For 10 crystals that contain yttrium, the longitudinal speed of sound, density, shear modulus and Debye temperature were calculated with LDA, using GPAW, and the results are collected in the following table.

```
crystal	structure	longitudinal speed of sound (km/s)	density (g/cm³)	shear modulus (GPa)	elastic Debye temperature (K)
YB2	P6/mmm	8.7	5.31	167	812.95
YScN2	P4/mmm	8.6	5.39	150	747.02
Y2InN3	P-3m1	6.8	6.98	102	534.93
LuYV2O8	I-4m2	6.5	5.50	57	463.06
La2YAlO6	R-3	6.0	6.49	46	386.66
NaYS2	R-3m	5.4	3.45	35	378.54
YNi2	cubic Laves	5.3	8.06	57	367.66
YPd3	Cu3Au type	4.9	10.47	66	331.01
Y3AgIr2	P-3m1	4.2	10.66	45	255.53
Li2Y	cubic Laves	3.9	2.59	9	219.79
```

The density is highest for Y3AgIr2, at 10.66 g/cm³, and lowest for Li2Y, at 2.59 g/cm³. For this set, the Debye temperature and the density appear to be unrelated.